## Effective electron masses in crystals of space group P3m1 that contain iodine, calculated values

For 6 crystals of space group P3m1 that contain iodine, the table gives the effective electron masses as calculated with LDA using GPAW. The crystal structures were relaxed with PBE+D3(BJ) beforehand. No calculation is needed for the mean atomic mass, which the formula fixes.

| crystal | electron mass (mₑ) | mean atomic mass (u) |
|---|---|---|
| ZnPb2I6 | 0.55 | 137.91 |
| CaPb2I6 | 0.32 | 135.10 |
| CdPb2I6 | 0.57 | 143.13 |
| HgPb2I6 | 0.72 | 152.93 |
| HfAsI | 0.49 | 126.77 |
| Ag4I3Cl | 0.20 | 105.95 |

In most cases, a crystal with a larger effective electron mass also has a higher mean atomic mass. Compared with CaPb2I6, HfAsI has the larger effective electron mass (0.49 mₑ against 0.32 mₑ) and still the lower mean atomic mass (126.77 u against 135.10 u). The effective electron mass increases steadily along ZnPb2I6 0.55 mₑ, CdPb2I6 0.57 mₑ, HgPb2I6 0.72 mₑ, where only one element changes down its group.